Using HSE06 in VASP, we computed the minimum direct gaps of 8 crystals that contain antimony. The table summarizes these results. All structures had been relaxed with r2SCAN before these calculations. The calculations do not produce the mean atomic mass. We obtain it from the formula of each crystal.

| crystal | mean atomic mass (u) | minimum direct gap (eV) |
|---|---|---|
| K2BiSbO4 (C2) | 59 | 2.69 |
| Ga4SbP3 (P6_3mc) | 62 | 1.28 |
| Ga7Sb2P5 (R3m) | 63 | 0.59 |
| Ga2CuSbS2 (I-4m2) | 65 | 0.36 |
| Ga4SbAs3 (Amm2) | 78 | 0.60 |
| BaSbH (R3m) | 87 | 1.68 |
| AlGaIn2Sb4 (Pmm2) | 102 | 0.78 |
| InGe2SbTe5 (Cm) | 113 | 0.63 |

No systematic dependence of the minimum direct gap on the mean atomic mass appears in these data. The minimum direct gap reaches its maximum of 2.69 eV for K2BiSbO4. Its minimum, 0.36 eV, belongs to Ga2CuSbS2. For the 5 crystals that contain gallium, the minimum direct gap averages 0.72 eV. For the others, it averages 1.67 eV.